Maximum atomic spin moments across crystals of four elements

Calculations with AM05, run in Quantum ESPRESSO, supply the maximum atomic spin moments of the 6 crystals of four elements in the table. The structures we use had previously been relaxed with a different method, LDA. The calculations play no part in the mean atomic mass, which the formula already gives.

```
crystal      structure  max. spin moment of an atom (μB)  mean atomic mass (u)
Cs2NaFeF6        Fm-3m                               3.9                 45.86
MnFeCo3Ni3        Pmmm                               2.6                 57.96
La2RuBiO6        Fm-3m                               0.5                 68.39
Fe2CoNi2Pd3       Pmmm                               3.0                 75.91
Fe2Ni2Pd3Ir       Pmmm                               3.1                 92.57
MnFeCo3Pt3        Pmmm                               2.8                109.10
```

La2RuBiO6 has the smallest maximum atomic spin moment of the set and Cs2NaFeF6 the largest, with 0.5 μB and 3.9 μB. The maximum atomic spin moment and the mean atomic mass show no clear relation in this table.